Calculated densities of states near the Fermi level for crystals of space group R3m that contain nitrogen

Calculations with PBEsol in VASP gave densities of states near the Fermi level for 12 crystals of space group R3m that contain nitrogen, as tabulated below. Mean atomic mass is taken from the formula and is not an output of the calculations.

| crystal | mean atomic mass (u) | DOS within 0.2 eV of the Fermi level (states/eV per atom) |
|---|---|---|
| GaB3As2N2 | 35.0 | 0.043 |
| AlGa4P2N3 | 41.0 | 0.046 |
| ZrTiCN | 41.3 | 0.301 |
| Ga3Sb2N5 | 52.3 | 0.180 |
| Ga4AsP2N | 53.7 | 0.062 |
| GaBSbN | 54.1 | 0.129 |
| Ga4InAs2N3 | 58.6 | 0.108 |
| GaIn4As3N2 | 78.2 | 0.123 |
| HfMoSiN | 79.1 | 0.740 |
| ZrHf2N2 | 95.2 | 0.439 |
| In5Sb3PN | 98.4 | 0.194 |
| Hf3CN | 112.3 | 0.612 |

HfMoSiN has the highest density of states near the Fermi level, 0.740 states/eV per atom, and GaB3As2N2 the lowest, 0.043 states/eV per atom. In most pairs of crystals, the one with the higher mean atomic mass also has the higher density of states near the Fermi level.

Compare Ga4InAs2N3 and ZrTiCN: Ga4InAs2N3 has the higher mean atomic mass (58.6 u, 41.3 u), yet its density of states near the Fermi level of 0.108 states/eV per atom is lower than that of ZrTiCN, 0.301 states/eV per atom. The same deviation appears for GaIn4As3N2 and Ga3Sb2N5. With 78.2 u against 52.3 u, the mean atomic mass of GaIn4As3N2 is higher. Its density of states near the Fermi level, 0.123 states/eV per atom, is nevertheless lower than that of Ga3Sb2N5, 0.180 states/eV per atom. The 3 entries that contain hafnium have an average density of states near the Fermi level of 0.597 states/eV per atom, compared with 0.132 states/eV per atom for all other entries. For GaIn4As3N2 and HfMoSiN, mean atomic mass is nearly equal at 78.2 u and 79.1 u, while density of states near the Fermi level differs clearly, 0.123 states/eV per atom against 0.740 states/eV per atom.